### Calculated mean nearest-neighbour distance and elastic constant C44 of crystals that contain zirconium

The following table gives calculated values of mean nearest-neighbour distance and elastic constant C44 for 9 crystals that contain zirconium. The calculations were carried out in SevenNet at the SevenNet-l3i5 level.

```
crystal     structure  mean nearest-neighbour distance (Å)  C44 (GPa)
ZrSnSe3           R3m                               2.6371          7
Zr3HfO8         P-43m                               2.1008         29
Rb2Zr2O5       P4/mmm                               2.2673         36
Mg2ZrSnO6      P4/mmm                               2.1952         44
ScZr4AlN2       P-6m2                               2.4826         49
ZrWN2             P-6                               2.1485         73
Sr3ZrNb2O9      P-3m1                               2.2199         87
ZrMo3CN3         P3m1                               2.1947         95
Zr5CN4         I4/mmm                               2.3042        105
```

Within the table, Zr5CN4 has the highest elastic constant C44, at 105 GPa, while ZrSnSe3 has the lowest, at 7 GPa. No evident connection between the mean nearest-neighbour distance and the elastic constant C44 can be read from the table. Although the mean nearest-neighbour distance is almost identical for Mg2ZrSnO6 (2.1952 Å) and ZrMo3CN3 (2.1947 Å), their elastic constant C44 differs markedly, at 44 GPa against 95 GPa. Whether every one of these crystals can be made is not something these calculations reveal, and some of them exist only on paper.